Calculated ionisation energy, electron affinity and band gap for sheets that contain molybdenum

For 9 sheets that contain molybdenum, the ionisation energy, electron affinity and band gap were calculated with LDA, using GPAW, and are collected in the following table. Before these calculations, the structures were relaxed with rev-vdW-DF2.

| crystal | form | ionisation energy (eV) | electron affinity (eV) | band gap (eV) |
|---|---|---|---|---|
| WMoTe4 | 3 layers | 5.0 | 4.111 | 0.9 |
| WMoTe2Se2 | single layer | 5.1 | 3.823 | 1.3 |
| MoTe2 | turned 180°, Te over Te | 5.1 | 4.030 | 1.1 |
| MoSe2 | 3 layers | 5.3 | 4.323 | 1.0 |
| MoS2 | 5 layers | 5.6 | 4.644 | 0.9 |
| Mo2SeS3 | 2 layers | 5.9 | 4.713 | 1.2 |
| WMoS4 | single layer | 6.1 | 4.317 | 1.8 |
| MoBr2O2 | single layer | 6.8 | 5.877 | 0.9 |
| MoO3 | 3 layers | 8.6 | 7.081 | 1.5 |

The ionisation energy and the electron affinity broadly rise together: the crystals with a higher ionisation energy mostly have a larger electron affinity. An exception is seen with WMoS4 and MoS2: WMoS4 has the higher ionisation energy (6.1 eV against 5.6 eV), yet its electron affinity (4.317 eV) is smaller than that of MoS2 (4.644 eV).